## Table of band gaps for crystals that contain lead

For 7 crystals that contain lead, we calculated the band gaps with LDA in GPAW 26.7.0, and the results are collected below. Before these calculations, all structures had been relaxed using r2SCAN+rVV10. The mean atomic mass is not a calculated result. It follows directly from the chemical formula.

```
crystal           band gap (eV)  mean atomic mass (u)
Si3SnPbC3 (P3m1)            0.0                  55.8
GePb3C4 (Pmm2)              0.0                  92.8
GePbSe2 (P4mm)              0.0                 109.4
SnPbSe2 (Amm2)              0.4                 121.0
GePb3Se4 (Pm)               0.3                 126.3
PbSe (Cmcm)                 0.7                 143.1
Pb4Te2SeS (Pm)              0.5                 149.4
```

A higher mean atomic mass tends to go with a larger band gap, although not in every case. Comparing GePb3Se4 and SnPbSe2 shows an exception. The mean atomic mass is higher for GePb3Se4 (126.3 u) than for SnPbSe2 (121.0 u). The band gap, however, is smaller for GePb3Se4 (0.3 eV) than for SnPbSe2 (0.4 eV). Of the crystals in the table, 3 contain germanium. Their mean band gap is 0.1 eV, while that of the others is 0.4 eV.